### Bulk modulus, volume per atom and maximum zone-centre phonon frequency without LO shift of crystals of space group Pm that contain silicon

Below are bulk modulus, volume per atom and maximum zone-centre phonon frequency without LO shift for 8 crystals of space group Pm that contain silicon. The values come from MACE-MPA-0 calculations run in MACE. Unlike the other columns, the mean atomic mass needs no calculation. The formula fixes it.

\begin{tabular}{lrrrr}
\hline
crystal & bulk modulus (GPa) & volume per atom (Å³) & mean atomic mass (u) & max. phonon at Γ, no LO shift (cm⁻¹) \\
\hline
Si2GeSnO8 & 228.2 & 9.549 & 31.29 & 855.17 \\
HfSi5N8 & 205.2 & 11.513 & 30.78 & 985.66 \\
ZrSi3Ge2N8 & 166.9 & 12.262 & 30.91 & 895.57 \\
Ni6PdIrSi8 & 162.2 & 12.755 & 54.72 & 394.93 \\
Y2SiGeO7 & 101.0 & 13.832 & 35.50 & 948.02 \\
Ti7CoSi8 & 147.6 & 14.302 & 38.67 & 408.02 \\
Ta3NiSi4 & 200.7 & 14.477 & 89.24 & 441.81 \\
Si5Ge5C2 & 86.0 & 17.941 & 43.97 & 645.79 \\
\hline
\end{tabular}

228.2 GPa for Si2GeSnO8 is the highest bulk modulus listed. The lowest is 86.0 GPa, for Si5Ge5C2. The table shows a tendency: a larger volume per atom goes mostly with a lower bulk modulus. The tendency does not always hold. For Ta3NiSi4, the volume per atom is larger than for Ni6PdIrSi8 (14.477 Å³ against 12.755 Å³), and still its bulk modulus is higher (200.7 GPa against 162.2 GPa).